The table below collects the calculated net spin moment per atom and density of states near the Fermi level of 6 films with (010) faces, obtained with r2SCAN in the unnamed code. Prior to the calculations, PBE was used to relax the crystal structures.

```
crystal        crystal structure                    film  net moment per atom (μB)  DOS within 0.2 eV of the Fermi level (states/eV per atom)
FeB(010)                    Pnma                   8.8 Å                      0.98                                                       0.53
Mn2Fe3B5(010)                  –  7 Å, Mn at the surface                      1.15                                                       0.43
Fe6CoCu(010)                   –  8 Å, Cu at the surface                      2.31                                                       0.64
CaEuSb4(010)                   –  9 Å, Eu at the surface                      1.13                                                       0.56
MnZnPd4(010)              P2_1/m                   6.2 Å                      0.82                                                       0.34
TiRuO4(010)                 Cmmm                  10.0 Å                      0.33                                                       0.26
```

As a rule, the net spin moment per atom tends to be larger where the density of states near the Fermi level is higher. One exception is FeB(010): its density of states near the Fermi level is higher than that of Mn2Fe3B5(010) (0.53 states/eV per atom against 0.43 states/eV per atom), yet its net spin moment per atom, 0.98 μB, is smaller than that of Mn2Fe3B5(010), 1.15 μB. The 3 crystals that contain iron have a mean density of states near the Fermi level of 0.53 states/eV per atom, the others one of 0.39 states/eV per atom. At the top of the range in density of states near the Fermi level stands Fe6CoCu(010) with 0.64 states/eV per atom, while TiRuO4(010), with 0.26 states/eV per atom, sits at the bottom.